Below are 9 crystals of three elements. For each one, VASP 6.6.1 calculations at the r2SCAN+D4 level give the band gap and effective electron mass shown. The crystal structures were relaxed with PBE+D3(BJ) before these calculations.

| crystal | band gap (eV) | electron mass (mₑ) |
|---|---|---|
| BSbN2 (R3) | 2.7 | 1.75 |
| Bi2I5Br (Cm) | 2.5 | 0.42 |
| LiIO4 (I4_1/a) | 2.2 | 0.51 |
| CuTe2I (P2_1/c) | 0.9 | 0.56 |
| GaIn3Se4 (Pm) | 0.7 | 0.11 |
| AlInSe3 (Cm) | 0.7 | 0.36 |
| CuTe2Cl (P2_1/c) | 0.6 | 0.57 |
| InSbSe3 (R3m) | 0.5 | 0.18 |
| AuSO3 (P2_1/m) | 0.4 | 0.60 |

The effective electron mass ranges from 0.11 mₑ for GaIn3Se4 up to 1.75 mₑ for BSbN2. Knowing the band gap of a crystal here tells you little about its effective electron mass.